Films with (110) faces and their surface energy, work function and density of states near the Fermi level

Below are surface energy, work function and density of states near the Fermi level of 8 films with (110) faces, calculated with PBE using SIESTA 5.4.2.

```
crystal       crystal structure    film  surface energy (J/m²)  work function (eV)  DOS within 0.2 eV of the Fermi level (states/eV per atom)
NiIr(110)                P4/mmm  11.3 Å                   2.97               4.787                                                      1.592
Fe2Ni(110)               I4/mmm   7.0 Å                   2.59               4.086                                                      1.093
Fe(110)                     bcc  12.0 Å                   2.67               4.537                                                      1.085
TiAl(110)                P4/mmm  16.0 Å                   1.72               3.708                                                      0.988
ScRu(110)             CsCl type  13.6 Å                   1.93               3.703                                                      0.879
Nb2SiC(110)              P4/mmm   9.7 Å                   0.31               4.504                                                      0.524
Al2NiCu(110)             P4/mmm  10.4 Å                   1.45               4.493                                                      0.358
Hf2TiN3(110)             I4/mmm   6.7 Å                   1.49               2.145                                                      0.356
```

At the top of the range in density of states near the Fermi level stands NiIr(110) with 1.592 states/eV per atom. At the bottom stands Hf2TiN3(110) with 0.356 states/eV per atom. Crystals with a higher surface energy mostly have a higher density of states near the Fermi level as well. Hf2TiN3(110) and Nb2SiC(110) go against this: Hf2TiN3(110) has the higher surface energy of the two (1.49 J/m² against 0.31 J/m²), yet its density of states near the Fermi level is lower, 0.356 states/eV per atom against 0.524 states/eV per atom.